This table records the calculated shear modulus, minimum optical phonon frequency, lattice parameter a and bulk modulus for 12 crystals of space group R3c that contain oxygen. All calculations were done with SevenNet-l3i5 in SevenNet.

| crystal | shear modulus (GPa) | min. optical phonon at Γ (cm⁻¹) | a (Å) | bulk modulus (GPa) |
|---|---|---|---|---|
| AlGaO3 | 108 | 171.99 | 4.9343 | 211 |
| ScAlO3 | 96 | 228.38 | 5.1059 | 185 |
| HfNiO3 | 71 | 127.34 | 5.2496 | 175 |
| HfMnO3 | 70 | 117.77 | 5.4413 | 169 |
| AlInO3 | 92 | 145.21 | 5.1992 | 167 |
| InFeO3 | 61 | 123.27 | 5.3666 | 164 |
| ZrNiO3 | 63 | 145.76 | 5.2933 | 163 |
| NiSnO3 | 68 | 139.20 | 5.2732 | 161 |
| ScInO3 | 65 | 134.06 | 5.4675 | 160 |
| MnSnO3 | 60 | 124.97 | 5.4575 | 152 |
| HfZnO3 | 72 | 44.31 | 5.3427 | 146 |
| GdGaO3 | 63 | 110.30 | 5.5028 | 130 |

On the whole, the lattice parameter a was smaller where the shear modulus was higher, although the tendency was not strict. Against this tendency, HfMnO3 had a higher shear modulus than ZrNiO3 (70 GPa against 63 GPa) but a lattice parameter a that was larger (5.4413 Å against 5.2933 Å). A further deviation appeared when ScInO3 was compared with InFeO3. The lattice parameter a of ScInO3 came out larger (5.4675 Å against 5.3666 Å), although ScInO3 had the higher shear modulus (65 GPa against 61 GPa).